Please find below the change in volume per atom and distance to the site's neighbours of 16 point defects in crystals that contain aluminium, which I calculated with PET-OMat-S in UPET 0.3.1.

\begin{tabular}{lrrrr}
\hline
crystal & crystal structure & defect & change in volume (\%) & mean distance to neighbours (Å) \\
\hline
Al4Ag & P-6m2 & Sn-doped, cell of 40 atoms & 2.240 & 2.966 \\
VMnAlC & P-6m2 & 12.5\% Sn & 1.492 & 2.812 \\
TaAlRu2 & P4/mmm & 12.5\% Ge & 0.119 & 2.656 \\
Al2AsP & P3m1 & Se-doped, +1.2\% biaxial strain in the (0001) plane, cell of 36 atoms & 0.166 & 2.576 \\
Al2Cu & I4/mcm & 25\% Ir & 2.463 & 2.569 \\
AlInSbP & Pmm2 & Zn-doped, cell of 32 atoms & -0.285 & 2.547 \\
AlIn4P5 & R3m & 5\% Ge & 0.727 & 2.532 \\
Al2PN & R3m & 25\% Ge & 0.477 & 2.393 \\
AlIn2P3 & P3m1 & Zn-doped, cell of 24 atoms & -1.828 & 2.389 \\
Al4As3P & P-43m & Ni-doped, cell of 32 atoms & -1.019 & 2.346 \\
NbAlO4 & C2/m & S-doped, cell of 48 atoms & 2.478 & 2.219 \\
Al2GaN3 & Cmc2\_1 & In-doped, cell of 24 atoms & 2.822 & 2.115 \\
VAlC2 & P3m1 & 25\% Zn, +2\% biaxial strain in the (0001) plane & -0.067 & 2.115 \\
LaYAl2O6 & R32 & Sn-doped, cell of 40 atoms & 2.971 & 2.056 \\
AlInCu2O4 & P-3m1 & Si-doped, cell of 32 atoms & -0.671 & 1.890 \\
Al2GaInO6 & Cm & Si-doped, cell of 40 atoms & -3.726 & 1.849 \\
\hline
\end{tabular}

Of the crystals in the table, Sn-doped Al4Ag has the largest distance to the site's neighbours, at 2.966 Å, and Si-doped Al2GaInO6 has the smallest distance to the site's neighbours, at 1.849 Å. There is no evident connection between the distance to the site's neighbours and the change in volume per atom among these crystals.